Using CP2K with rev-vdW-DF2, we computed the density of states near the Fermi level and lattice parameter a of 12 crystals with the rock-salt structure, and the table reports the results. The mean atomic mass is given for reference and follows from the formula, not from the calculations.

```
crystal  DOS within 0.2 eV of the Fermi level (states/eV per atom)   a (Å)  mean atomic mass (u)
TaC                                                            0.3  4.4481                  96.5
ScBi                                                           0.2  6.0424                 127.0
ScP                                                            0.1  5.2964                  38.0
LuBi                                                           0.1  6.2129                 192.0
ScN                                                            0.0  4.4958                  29.5
TiN                                                            0.4  4.2370                  30.9
InSe                                                           0.5  5.9181                  96.9
ScSb                                                           0.2  5.8829                  83.4
ScAs                                                           0.1  5.4701                  59.9
NbN                                                            0.5  4.4248                  53.5
LuN                                                            0.0  4.7231                  94.5
YS                                                             0.4  5.5038                  60.5
```

As a rule, though not without exceptions, the crystals with the larger lattice parameters a also show the higher mean atomic masses. ScAs runs against this trend. Its lattice parameter a is larger than that of TaC (5.4701 Å against 4.4481 Å), yet its mean atomic mass is lower (59.9 u against 96.5 u). ScN and NbN also depart from the trend. Although ScN has the larger lattice parameter a of the two, 4.4958 Å compared with 4.4248 Å, its mean atomic mass is lower, 29.5 u against 53.5 u. Although the lattice parameter a of TaC (4.4481 Å) is close to that of ScN (4.4958 Å), their mean atomic masses differ clearly, at 96.5 u and 29.5 u.